# Table of band gaps for crystals of space group C2/m

VASP calculations at the r2SCAN level provide the band gaps listed here for 7 crystals of space group C2/m. PBE+D3(BJ) was used beforehand to relax the crystal structures. The column for mean atomic mass is derived from the formula alone.

```
crystal    mean atomic mass (u)  band gap (eV)
Pt5Se8S2                    111            0.0
Sb4Te4SeS                   111            0.0
CaCdI4                      110            2.7
NbWSe4                       99            0.0
CaCdBr4                      79            3.6
CaCdCl4                      49            4.4
Mg2BrCl3                     39            6.0
```

Where the mean atomic mass is higher, the band gap tends to be smaller. Not every pair follows this. For CaCdI4, the mean atomic mass is higher than for NbWSe4 (110 u against 99 u), but the band gap is larger (2.7 eV against 0.0 eV). Pt5Se8S2 and CaCdI4 have nearly the same mean atomic mass (111 u and 110 u) but clearly different band gap, 0.0 eV against 2.7 eV.